## Calculated density, mean nearest-neighbour distance and Debye temperature, crystals of space group Pmm2

We calculate density, mean nearest-neighbour distance and Debye temperature for 10 crystals of space group Pmm2 with PET-OMat-S, running UPET, and list the results below.

| crystal | density (g/cm³) | mean nearest-neighbour distance (Å) | elastic Debye temperature (K) |
|---|---|---|---|
| IrMoSiGe | 11.29 | 2.612 | 318.6 |
| TaNb3Bi2As2 | 10.33 | 2.723 | 298.8 |
| MnFe2Ni4Pt | 10.26 | 2.518 | 391.2 |
| Ni3Ag3Sn2 | 9.55 | 2.739 | 215.6 |
| CoCu3 | 8.95 | 2.493 | 374.2 |
| MnCo2Ni | 8.70 | 2.457 | 462.7 |
| AlCu4Ag3 | 8.69 | 2.661 | 237.6 |
| Ta2NbCrP4 | 8.62 | 2.459 | 467.8 |
| VWO5 | 5.60 | 1.854 | 497.3 |
| Al2In2SbAsP2 | 4.27 | 2.511 | 300.5 |

The table shows the mean nearest-neighbour distance mostly running against the Debye temperature: higher Debye temperature, smaller mean nearest-neighbour distance. Not every pair follows the pattern. For IrMoSiGe and Al2In2SbAsP2, the Debye temperatures are 318.6 K and 300.5 K, so IrMoSiGe has the higher Debye temperature, yet the mean nearest-neighbour distances are 2.612 Å and 2.511 Å, and the mean nearest-neighbour distance of IrMoSiGe is the larger one. VWO5 has the highest Debye temperature in the table, at 497.3 K, and Ni3Ag3Sn2 the lowest, at 215.6 K.

Whether each of these crystals can actually be made does not follow from the calculations, and some are known only on paper.